Computed electron affinity and ionisation energy across films that contain arsenic

We ran PBE calculations in the unnamed plane-wave code for 14 films that contain arsenic, and the table shows the resulting electron affinity and ionisation energy.

| crystal | crystal structure | film | electron affinity (eV) | ionisation energy (eV) |
|---|---|---|---|---|
| BAs(110) | zinc blende | 15.3 Å | 4.776 | 5.1 |
| AlInSbAs(11-20) | P3m1 | 19.7 Å | 4.375 | 4.8 |
| Al3AsN2(100) | Imm2 | 4.9 Å | 4.095 | 5.1 |
| AlAs(10-10) | wurtzite | 13.9 Å | 3.828 | 5.3 |
| Cs6InAs3(010) | P2_1/m | 9.7 Å | 1.789 | 1.9 |
| GaInSbAs(11-20) | R3m | 8.8 Å | 4.005 | 4.7 |
| Ga2In3As2P3(010) | Cm | 8.3 Å | 3.928 | 5.1 |
| GaInAs2(11-20) | R3m | 6.3 Å | 4.515 | 5.0 |
| In5As2P3(010) | Cm | 6.4 Å | 4.434 | 5.1 |
| Ga4SbAs2P(010) | Cm | 6.2 Å | 4.683 | 5.0 |
| Ga2InAs3(100) | Imm2 | 4.1 Å | 3.664 | 5.2 |
| Ga3InSb2As2(11-20) | P3m1 | 8.6 Å | 3.917 | 4.9 |
| Ga6Sb3AsP2(10-10) | P31m | 18.7 Å | 4.239 | 4.4 |
| AlGaInAs3(010) | Imm2 | 6.2 Å | 4.679 | 5.0 |

If you compare ionisation energy with electron affinity row by row, no consistent trend shows up. Among the crystals in the table, BAs(110) has the largest electron affinity at 4.776 eV, and Cs6InAs3(010) has the smallest at 1.789 eV.